We report here the substitution energy, density of states near the Fermi level and maximum atomic spin moment of 12 point defects in crystals that contain iron. Each value comes from a PBEsol calculation run in VASP.

```
crystal      crystal structure                                                                defect  substitution energy (eV)  DOS within 0.4 eV of the Fermi level (states/eV per atom)  max. spin moment of an atom (μB)
FeNi                      R-3m                                            Zn-doped, cell of 32 atoms                     0.005                                                       1.07                               2.4
Fe3C                      Pnma                                            Co-doped, cell of 32 atoms                     0.028                                                       0.96                               1.9
GaFe3               Cu3Au type  Sn-doped, −0.75% biaxial strain in the (001) plane, cell of 32 atoms                     0.850                                                       0.64                               2.3
MnAlFeAu                 F-43m                                            Cu-doped, cell of 32 atoms                     0.252                                                       0.61                               3.1
Fe11Si5                  Pm-3m                                            Mn-doped, cell of 32 atoms                     0.117                                                       0.78                               2.5
FeCoNi                    Imm2                                            Al-doped, cell of 27 atoms                    -1.128                                                       1.14                               2.5
HfFe2              cubic Laves                                            Ta-doped, cell of 24 atoms                     0.478                                                       0.93                               1.7
FeSb3                     Im-3                                            Bi-doped, cell of 32 atoms                     0.388                                                       0.74                               0.9
LuFe2              cubic Laves                                            Cu-doped, cell of 24 atoms                     0.303                                                       0.95                               1.7
FeIr4                     I4/m                                            Zn-doped, cell of 30 atoms                     0.129                                                       0.93                               2.4
MnFe3Ni2Pt2               Pmmm                                            Pd-doped, cell of 32 atoms                     0.504                                                       1.11                               3.1
Mn2Fe2Co                  I4mm                                            Pd-doped, cell of 25 atoms                     0.443                                                       1.20                               2.5
```

Comparing the substitution energy with the density of states near the Fermi level across the table reveals no consistent pattern. Averaged over the 3 crystals that contain nickel, the substitution energy is -0.206 eV. For the remaining crystals the average is 0.332 eV. At the upper end of the substitution energy column stands Sn-doped GaFe3 with 0.850 eV. At the lower end stands Al-doped FeCoNi with -1.128 eV.